**Summary of minimum direct gaps across crystals that contain chlorine**

Entries: 12 crystals that contain chlorine. Columns: minimum direct gaps, as calculated with PBE0@PBE in GPAW. The crystal structures had been relaxed with PBEsol before these calculations. Unlike the other columns, the mean atomic mass needs no calculation: the formula fixes it.

| crystal | structure | mean atomic mass (u) | minimum direct gap (eV) |
|---|---|---|---|
| AuCl | I4_1/amd | 116.2 | 2.7 |
| Cs2SnPbCl6 | P4/m | 80.4 | 2.8 |
| Cs2Pb2Br5Cl | Fmm2 | 111.5 | 3.0 |
| Cs3Sb2Cl9 | P321 | 68.7 | 3.6 |
| AgCl | I4_1/amd | 71.7 | 4.0 |
| Ca2BrCl3 | P-6m2 | 44.4 | 6.1 |
| Cs4ZnCl6 | Im-3m | 73.6 | 6.1 |
| Rb2Ca2BrCl5 | Cmmm | 50.8 | 6.8 |
| SrCl2 | fluorite | 52.8 | 7.6 |
| LiCl | wurtzite | 21.2 | 8.1 |
| SrClF | P4/nmm | 47.4 | 8.1 |
| LiClO4 | P4_2/nmc | 17.7 | 8.4 |

The mean atomic mass tends to fall as the minimum direct gap rises, with some exceptions. SrCl2 and Ca2BrCl3 run against this: SrCl2 has the larger minimum direct gap (7.6 eV against 6.1 eV), yet its mean atomic mass is higher, 52.8 u against 44.4 u. Of the entries, 4 contain caesium. Their minimum direct gap averages 3.9 eV, that of the others 6.5 eV. LiClO4 has the largest minimum direct gap (8.4 eV), AuCl the smallest (2.7 eV).